## Values of band gap and maximum atomic spin moment in a set of crystals that contain chlorine

We calculated the band gap and maximum atomic spin moment of 6 crystals that contain chlorine with LAK, using VASP, and list them in the following table. The structures had been relaxed with PBEsol before these calculations. Unlike the calculated columns, the mean atomic mass comes from the formula.

| crystal | band gap (eV) | max. spin moment of an atom (μB) | mean atomic mass (u) |
|---|---|---|---|
| Ce2AsICl2 (P4mm) | 0.00 | 1.119 | 92.16 |
| Cs2VPbCl6 (Fm-3m) | 2.10 | 2.625 | 73.67 |
| Rb2CuBr2Cl2 (Cmce) | 0.97 | 0.563 | 66.46 |
| NiCuCl4 (Cmmm) | 0.00 | 1.483 | 44.01 |
| CrAs4H12ICl2 (C2/m) | 1.93 | 2.922 | 28.08 |
| CrH12IN4Cl2 (C2/m) | 3.08 | 2.931 | 15.90 |

In most cases, the larger the band gap, the larger the maximum atomic spin moment. Rb2CuBr2Cl2 runs against this trend: its band gap is larger than that of NiCuCl4 (0.97 eV against 0.00 eV), yet its maximum atomic spin moment is smaller (0.563 μB against 1.483 μB). Of all entries, CrH12IN4Cl2 has the largest maximum atomic spin moment, at 2.931 μB, and Rb2CuBr2Cl2 the smallest maximum atomic spin moment, at 0.563 μB.